This table covers 12 crystals of space group Pmm2. It gives their minimum optical phonon frequency and maximum zone-centre phonon frequency without LO shift, calculated with PET-OMat-S. The program was UPET.

| crystal | min. optical phonon at Γ (cm⁻¹) | max. phonon at Γ, no LO shift (cm⁻¹) |
|---|---|---|
| Nb4AsP3 | 82 | 365.05 |
| AlRuBi2O6 | -96 | 658.75 |
| CuAuSb | 17 | 161.21 |
| ZrTi2NiSi4 | 29 | 390.95 |
| Na2Mg2TeC | -71 | 582.16 |
| TiAlAg6 | 58 | 200.37 |
| Al5CoNi2Ru | -106 | 395.53 |
| Ta3Al3Ru2 | -52 | 332.12 |
| NiPdS2 | 52 | 407.91 |
| VWO5 | 40 | 701.12 |
| HfNb7C2N6 | -98 | 643.45 |
| TiTaCN | 145 | 594.57 |

The maximum zone-centre phonon frequency without LO shift does not predict the minimum optical phonon frequency here. No clear tendency is visible. ZrTi2NiSi4 and Al5CoNi2Ru have nearly the same maximum zone-centre phonon frequency without LO shift: 390.95 cm⁻¹ and 395.53 cm⁻¹. Their minimum optical phonon frequency differs clearly: 29 cm⁻¹ and -106 cm⁻¹. In this table a negative frequency stands for an imaginary one. An imaginary frequency means the structure is not stable in this form.